# Computed formation energy, mean nearest-neighbour distance, minimum direct gap and effective hole mass for crystals that contain aluminium

We calculated the formation energy, mean nearest-neighbour distance, minimum direct gap and effective hole mass of 19 crystals that contain aluminium with r2SCAN, using VASP, and collected the results in the table.

| crystal | structure | formation energy (eV/atom) | mean nearest-neighbour distance (Å) | minimum direct gap (eV) | hole mass (mₑ) |
|---|---|---|---|---|---|
| ScAlO3 | R-3c | -3.5275 | 1.91 | 4.46 | 0.9 |
| YAl2GaO6 | R3 | -3.0979 | 1.93 | 4.96 | 2.3 |
| AlInO3 | R-3c | -2.5286 | 1.94 | 2.77 | 4.5 |
| ZrAl2PbO6 | R32 | -2.8462 | 1.97 | 3.07 | 1.3 |
| CaAlPO | P6_3mc | -2.1524 | 2.05 | 3.49 | 0.4 |
| Sc2AlN3 | P-3m1 | -1.8984 | 2.16 | 2.28 | 0.4 |
| Al2TeC | I-42d | -0.2938 | 2.17 | 1.07 | 0.4 |
| CaAl2C2 | P-3m1 | -0.4100 | 2.18 | 2.21 | 0.5 |
| GaAlP2 | Pmc2_1 | -0.6228 | 2.36 | 1.93 | 0.4 |
| Al3GaP4 | Cc | -0.6893 | 2.37 | 1.92 | 0.3 |
| Al2Ga2InP5 | Cm | -0.5699 | 2.38 | 2.15 | 0.3 |
| Al6As5P | Cm | -0.6474 | 2.43 | 2.16 | 0.3 |
| ZnAlAsSe | R3m | -0.7395 | 2.43 | 2.00 | 0.3 |
| AlGaIn3P5 | R3m | -0.4419 | 2.44 | 1.20 | 0.2 |
| AlGa4As5 | Cm | -0.4916 | 2.45 | 1.25 | 0.2 |
| GaAl3As4 | P-43m | -0.5865 | 2.46 | 1.68 | 0.2 |
| Al5InAs6 | C222 | -0.5867 | 2.47 | 1.85 | 0.2 |
| AlGaIn2As4 | Cm | -0.4562 | 2.50 | 0.69 | 0.1 |
| AlInSe3 | R-3 | -0.7810 | 2.57 | 0.87 | 0.6 |

The formation energy ranges from -3.5275 eV/atom for ScAlO3 up to -0.2938 eV/atom for Al2TeC. In most cases a crystal with a higher formation energy than another has a smaller minimum direct gap. One pair that goes against it is CaAl2C2 (formation energy -0.4100 eV/atom, minimum direct gap 2.21 eV) and AlInSe3 (formation energy -0.7810 eV/atom, minimum direct gap 0.87 eV). CaAl2C2 has the higher formation energy, yet its minimum direct gap is larger. The 5 crystals that contain oxygen have a mean formation energy of -2.8305 eV/atom, the others one of -0.6582 eV/atom.

Keep in mind that such calculations cannot show whether every one of these crystals can be made, and some are known only on paper.